Table of minimum direct gap, volume per atom and density: crystals that contain potassium

Using GPAW and LDA, the minimum direct gap, volume per atom and density were calculated for 13 crystals that contain potassium. The results are tabulated below.

```
crystal,minimum direct gap (eV),volume per atom (Å³),density (g/cm³)
K2PtSeS (Pmmm),1.6,23.65,5.4
KNaH4N2 (Pm),1.9,10.64,1.8
KGe3P3 (Pmc2_1),1.3,23.92,3.5
K5SeCl3 (P-62m),0.6,39.84,1.8
KMgF3 (cubic perovskite),7.7,11.94,3.3
KBiS2 (R-3m),1.6,25.54,5.1
K2HfWF12 (Cmmm),2.3,15.69,4.4
KTaO3 (cubic perovskite),2.7,12.30,7.2
KYO2 (R-3m),4.1,15.06,4.4
KAuCl4 (I4/mcm),1.4,25.81,4.1
KNbS2 (P6_3/mmc),1.5,18.86,4.3
KLiS (P4/nmm),3.3,19.90,2.2
K2GaBO4 (F-43m),3.2,13.48,3.4
```

Crystals with a larger volume per atom tend to have a smaller minimum direct gap, although the trend is not without exceptions. KYO2 and KNaH4N2 run counter to this tendency. KYO2 has the larger volume per atom of the two, 15.06 Å³ against 10.64 Å³, but a larger minimum direct gap, 4.1 eV against 1.9 eV. The largest minimum direct gap in the table belongs to KMgF3 (7.7 eV), and the smallest to K5SeCl3 (0.6 eV).